## Calculated minimum direct gap, mean nearest-neighbour distance and density of crystals that contain fluorine

Here the calculated minimum direct gap, mean nearest-neighbour distance and density are shown for 8 crystals that contain fluorine. The values come from r2SCAN+rVV10 calculations carried out in VASP 6.6.1. The mean atomic mass follows from the formula of each crystal, so it is known before any calculation is run.

| crystal | mean atomic mass (u) | minimum direct gap (eV) | mean nearest-neighbour distance (Å) | density (g/cm³) |
|---|---|---|---|---|
| LaOF (half-Heusler) | 58.0 | 5.40 | 2.48 | 6.17 |
| TlF (Pbcm) | 111.7 | 3.30 | 2.43 | 9.10 |
| Li2ClF (P4/mmm) | 17.1 | 7.21 | 2.28 | 2.27 |
| NaF (P6_3/mmc) | 21.0 | 6.30 | 2.21 | 2.42 |
| SnPbF4 (C222_1) | 67.0 | 3.45 | 2.20 | 6.57 |
| NaF (zinc blende) | 21.0 | 6.24 | 2.18 | 2.20 |
| NbInF8 (Amm2) | 36.0 | 4.50 | 1.99 | 4.96 |
| MoF6 (Im-3m) | 30.0 | 4.72 | 1.83 | 2.84 |

The mean atomic mass mostly runs against the minimum direct gap, so that a larger minimum direct gap tends to come with a lower mean atomic mass. This does not hold for LaOF and NbInF8. Although LaOF has the larger minimum direct gap of the two (5.40 eV against 4.50 eV), its mean atomic mass is higher, at 58.0 u against 36.0 u. Looking at the minimum direct gap column, Li2ClF comes out on top with 7.21 eV and TlF at the bottom with 3.30 eV.